### Electron affinity, ionisation energy and band gap across films that contain fluorine

Below are 6 films that contain fluorine. For each one, the table shows the electron affinity, ionisation energy and band gap that come out of our PBE+D3(BJ) calculations in VASP. We take the crystal structures as relaxed beforehand with PBEsol, and compute everything here on top of them.

```
crystal,crystal structure,film,electron affinity (eV),ionisation energy (eV),band gap (eV)
KF(110),rock salt,3.8 Å,0.999,5.81,4.814
Cu5Cl3F2(110),–,"9 Å, F at the surface",4.045,4.75,0.705
Al4N3F3(100),C2,16.2 Å,3.085,4.76,1.677
BaZnAsF(100),P4/nmm,6.3 Å,2.805,3.45,0.647
SrCdSbF(100),P4/nmm,4.4 Å,3.210,3.59,0.376
BaIF(100),P4/nmm,6.9 Å,1.586,4.79,3.208
```

KF(110) has the highest ionisation energy in the table, 5.81 eV, and BaZnAsF(100) has the lowest, 3.45 eV. If we compare any two crystals, the one with the higher ionisation energy most often has the larger band gap as well. Not every pair follows it. SrCdSbF(100) has an ionisation energy of 3.59 eV and BaZnAsF(100) one of 3.45 eV, but the band gap of SrCdSbF(100) is 0.376 eV, which is smaller than the 0.647 eV of BaZnAsF(100). The ionisation energy doesn't separate Cu5Cl3F2(110) from BaIF(100) (4.75 eV against 4.79 eV), but the band gap does: 0.705 eV against 3.208 eV.